The following table gathers the mean nearest-neighbour distance, density, Debye temperature and shear modulus of 14 crystals that contain platinum. All values come from calculations with EAM, carried out in LAMMPS.

```
crystal,structure,mean nearest-neighbour distance (Å),density (g/cm³),elastic Debye temperature (K),shear modulus (GPa)
FeCoPt2,R-3m,2.612,16.40,270.2,58
Fe3CoPt3,Cm,2.509,15.49,219.2,35
Fe2CoPt,Pmm2,2.554,12.78,267.4,42
Al2NiPt5,I4/mmm,2.732,15.60,281.8,65
Co2Cu2Pt,R3m,2.537,12.09,297.4,50
Fe6Co5Pt,Pmmm,2.447,10.00,403.3,74
Fe4Co2NiPt,C2/m,2.502,10.72,292.3,41
Ni2PdPt,I-4m2,2.614,13.61,283.2,53
Fe3Ni4Pd4Pt,Pmm2,2.546,11.17,317.4,55
NiCu5AgPt,Pmm2,2.543,11.21,262.6,37
Co2NiPt,Pmmm,2.500,13.11,308.6,57
Fe2PdPt,Pmm2,2.561,13.30,250.2,40
Fe2PdPt,Cmmm,2.624,13.22,299.2,58
Co2NiPt,Amm2,2.516,13.26,311.2,58
```

In the table, Fe6Co5Pt has the highest shear modulus and Fe3CoPt3 the lowest, with values of 74 GPa and 35 GPa respectively. The table suggests that the Debye temperature generally follows the shear modulus: crystals whose shear modulus is higher mostly have a Debye temperature that is higher too. Al2NiPt5 is one case that doesn't fit. Its shear modulus of 65 GPa is higher than the 55 GPa of Fe3Ni4Pd4Pt. Its Debye temperature of 281.8 K is lower than the 317.4 K of Fe3Ni4Pd4Pt. We see the same kind of departure in FeCoPt2 and Co2Cu2Pt. Of the two, FeCoPt2 has the higher shear modulus, with 58 GPa against 50 GPa for Co2Cu2Pt, and yet the Debye temperature of FeCoPt2, 270.2 K, is lower than that of Co2Cu2Pt, 297.4 K.